For 11 crystals that contain silver, the shear modulus, volume per atom, transverse speed of sound and Poisson's ratio shown below come from calculations with SevenNet-l3i5, run in SevenNet.

| crystal | shear modulus (GPa) | volume per atom (Å³) | transverse speed of sound (km/s) | Poisson's ratio |
|---|---|---|---|---|
| Al4CoNiAg2 (I4mm) | 21 | 13.918 | 1.781 | 0.43 |
| Ag3AuSn4 (Cmce) | 10 | 23.817 | 1.060 | 0.43 |
| AgIrRu2 (C2/m) | 46 | 14.936 | 1.816 | 0.40 |
| AgPt (P4/mmm) | 38 | 16.799 | 1.597 | 0.39 |
| Al3Co2Ag2 (Cm) | 26 | 15.111 | 2.001 | 0.38 |
| Ag2Sb8O21 (C2/m) | 51 | 12.040 | 2.745 | 0.36 |
| Sr2AgAuO4 (C2/m) | 29 | 16.305 | 2.063 | 0.32 |
| In2Ag2S3O (Pm) | 17 | 20.936 | 1.728 | 0.30 |
| LiTa2AgO6 (R32) | 71 | 11.786 | 2.961 | 0.29 |
| Ca4AgAuO6 (C2/m) | 40 | 14.274 | 2.727 | 0.28 |
| SrZrAg2Te4 (Cmm2) | 10 | 33.363 | 1.352 | 0.27 |

- Split the table in two. The 5 crystals that contain oxygen average 42 GPa in shear modulus, the remainder 25 GPa.
- As a rule, shear modulus and transverse speed of sound rise together in this table.
- AgIrRu2 and Sr2AgAuO4 go against this tendency. AgIrRu2 has the higher shear modulus (46 GPa against 29 GPa), yet its transverse speed of sound is lower than that of Sr2AgAuO4: 1.816 km/s compared with 2.063 km/s.